# Crystals that contain lutetium: calculated mean nearest-neighbour distances

Calculations with vdW-DF-cx in SIESTA 5.4.2 supply the mean nearest-neighbour distances of 11 crystals that contain lutetium, and the table collects the results. Unlike the other columns, the mean atomic mass is not computed from the calculations. It is fixed by the formula alone.

| crystal | structure | mean nearest-neighbour distance (Å) | mean atomic mass (u) |
|---|---|---|---|
| LuBO3 | R-3c | 1.5607 | 47 |
| LuInCu2 | Heusler | 2.8005 | 104 |
| LuTlCu2 | Heusler | 2.8206 | 127 |
| LuYO3 | R32 | 2.2052 | 62 |
| LuPt5 | P6/mmm | 2.7151 | 192 |
| LuBi | rock salt | 3.0773 | 192 |
| Lu2SeS | P4/mmm | 2.7355 | 115 |
| LuAg | CsCl type | 3.0363 | 141 |
| LuAlO3 | I4/mcm | 1.9567 | 50 |
| Lu2AlGaO6 | Cm | 1.9451 | 54 |
| Lu4Ag2AuIr | R-3m | 2.9268 | 163 |

LuBi stands out with a mean nearest-neighbour distance of 3.0773 Å, the largest in the table, while the mean nearest-neighbour distance of LuBO3, at 1.5607 Å, is the smallest. If we order the crystals by mean atomic mass, we see that those with a higher mean atomic mass mostly also have a larger mean nearest-neighbour distance, though not in every case. A counterexample is provided by LuPt5, whose mean atomic mass of 192 u is higher than the 127 u of LuTlCu2, while its mean nearest-neighbour distance (2.7151 Å) is nevertheless smaller than the 2.8206 Å of LuTlCu2.